### Density, density of states at the Fermi level, Fermi velocity and lattice parameter a of crystals of the NiAs type

The 6 crystals of the NiAs type in the table come with their density, density of states at the Fermi level, Fermi velocity and lattice parameter a. These are PBE results from VASP 6.6.1.

```
crystal  density (g/cm³)  DOS at the Fermi level (states/eV per atom)  mean Fermi velocity (×10⁵ m/s)   a (Å)
RhPb               12.11                                         0.38                           7.211  4.1057
RhSn                9.41                                         0.36                           7.941  3.9554
InSb                6.70                                         0.56                           8.332  4.2627
GeSb                6.47                                         0.45                           8.343  4.0139
MnSe                5.80                                         0.55                           3.982  3.7862
VC                  5.56                                         0.78                           2.673  2.9119
```

On the whole, the density is lower in crystals whose density of states at the Fermi level is higher. RhPb breaks the pattern when set beside RhSn. Its density of states at the Fermi level is higher (0.38 states/eV per atom against 0.36 states/eV per atom). Its density, however, is higher (12.11 g/cm³ against 9.41 g/cm³).